Calculated volume per atom and maximum atomic spin moment of crystals that contain manganese

To get a feel for how such data can be read, we start from a table of 8 crystals that contain manganese. Their volume per atom and maximum atomic spin moment were calculated with PBE in VASP 6.6.1. The mean atomic mass is listed only for comparison, since it can be found from the formula without any calculation.

| crystal | structure | volume per atom (Å³) | max. spin moment of an atom (μB) | mean atomic mass (u) |
|---|---|---|---|---|
| SrCaMn2Bi4 | P4mm | 28.9 | 3.8 | 134.2 |
| CsCaMn4As4 | P4/mmm | 22.1 | 3.2 | 69.2 |
| LaMnP | P6_3/mmc | 20.7 | 3.0 | 74.9 |
| CaMn2Al9 | P6/mmm | 17.0 | 0.0 | 32.7 |
| MgMnPt4 | I4/mcm | 16.2 | 3.4 | 143.3 |
| YMn6Al6 | Immm | 14.6 | 1.9 | 44.6 |
| Mn2BiAsO6 | R3 | 13.1 | 3.7 | 49.0 |
| CaMn9Si2 | I4_1/amd | 12.7 | 2.3 | 49.2 |

As a rule of thumb for this table, a higher mean atomic mass mostly comes with a larger maximum atomic spin moment, even if not every pair of crystals follows it. The comparison of LaMnP with Mn2BiAsO6 goes against the trend. Although LaMnP has the higher mean atomic mass of the two, 74.9 u rather than 49.0 u, its maximum atomic spin moment is smaller: 3.0 μB against 3.7 μB. If we sort the table by maximum atomic spin moment, SrCaMn2Bi4 comes out on top with 3.8 μB, and CaMn2Al9 sits at the bottom with 0.0 μB.